The following table summarises the mean nearest-neighbour distance, elastic constant C44, shear modulus and maximum zone-centre phonon frequency without LO shift obtained so far for 18 crystals that contain gadolinium. Every value comes from a calculation with MACE-MPA-0, run in MACE.

```
crystal	structure	mean nearest-neighbour distance (Å)	C44 (GPa)	shear modulus (GPa)	max. phonon at Γ, no LO shift (cm⁻¹)
YbGdAl2O6	P-3m1	1.95	74	55.3	700.0
GdGaO3	R3c	2.03	58	59.6	664.4
SrGdCuO4	I4mm	2.10	68	61.5	620.7
GdNi3B	Pm-3m	2.19	6	22.5	517.7
EuGdO2	R3m	2.30	33	34.0	332.8
LiGdSO	P4/nmm	2.35	12	30.5	544.9
LaGdSO2	P3m1	2.47	63	53.5	392.5
GdYN2	P4/mmm	2.48	118	113.5	418.6
LaGdSeO2	P3m1	2.49	59	49.7	380.5
GdScSi4	I-4m2	2.52	11	22.0	466.9
GdRu3Si2	P6/mmm	2.56	77	61.4	392.8
GdAlHg	P6_3/mmc	2.89	48	42.8	263.8
NaGdGa6	P4/mmm	2.99	26	25.2	228.6
GdTlHg	P6_3/mmc	3.09	23	21.4	115.5
GdPtSn2	P4/mmm	3.17	42	31.0	159.1
GdLuIn2	Heusler	3.25	35	11.3	104.1
GdMg	CsCl type	3.31	41	24.3	197.4
SmGd	NiAs type	3.58	22	23.9	76.0
```

The highest elastic constant C44 in the table belongs to GdYN2 (118 GPa), and the lowest to GdNi3B (6 GPa). On the whole, crystals with a higher shear modulus also tend to have a higher elastic constant C44, although the trend is not without exceptions. The comparison between LiGdSO and GdLuIn2 runs the other way. Although the shear modulus of LiGdSO is higher, at 30.5 GPa against 11.3 GPa, its elastic constant C44 is lower, at 12 GPa against 35 GPa.